Calculated defect formation energy, maximum shift of a host atom and outward shift of the neighbours of point defects in crystals that contain silicon

The table below lists the defect formation energy, maximum shift of a host atom and outward shift of the neighbours of 7 point defects in crystals that contain silicon, all calculated with PBE in CP2K.

\begin{tabular}{lrrrrr}
\hline
crystal & crystal structure & defect & defect formation energy (eV) & max. shift of a host atom (Å) & mean outward shift of neighbours (Å) \\
\hline
Si2Ge & C2/m & Si vacancy (site 4 of 4), cell of 35 atoms & 3.1 & 0.279 & -0.149 \\
CoNiSi4 & Pmmn & Ni vacancy, cell of 23 atoms & 2.4 & 0.147 & -0.110 \\
SiGe2Sn & P-4m2 & Si-on-Ge antisite, cell of 32 atoms & 0.1 & 0.050 & -0.047 \\
SiGe & Cm & Ge-on-Si antisite (site 4 of 5), cell of 30 atoms & 0.1 & 0.048 & 0.047 \\
Si3Ge2Sn2C3 & P3m1 & Si-on-Ge antisite (3-fold site), cell of 30 atoms & -0.2 & 0.039 & -0.039 \\
Si4GeC & Imm2 & Si-on-Ge antisite, cell of 30 atoms & -0.5 & 0.106 & -0.093 \\
SiGeO4 & C222\_1 & Si-on-Ge antisite, cell of 24 atoms & -3.7 & 0.155 & -0.133 \\
\hline
\end{tabular}

On the whole, crystals with a larger maximum shift of a host atom have a smaller outward shift of the neighbours, though the rule is not strict. One pair that breaks the pattern is the Ge-on-Si antisite in SiGe and the Si-on-Ge antisite in Si3Ge2Sn2C3. Although the Ge-on-Si antisite in SiGe has a larger maximum shift of a host atom (0.048 Å, compared with 0.039 Å for the Si-on-Ge antisite in Si3Ge2Sn2C3), its outward shift of the neighbours is larger (0.047 Å, compared with -0.039 Å). Of all the crystals here, the Ge-on-Si antisite in SiGe has the largest outward shift of the neighbours, at 0.047 Å, and the Si vacancy in Si2Ge the smallest outward shift of the neighbours, at -0.149 Å. Each defect carries no charge, and its energy assumes that atoms are exchanged with the pure elements.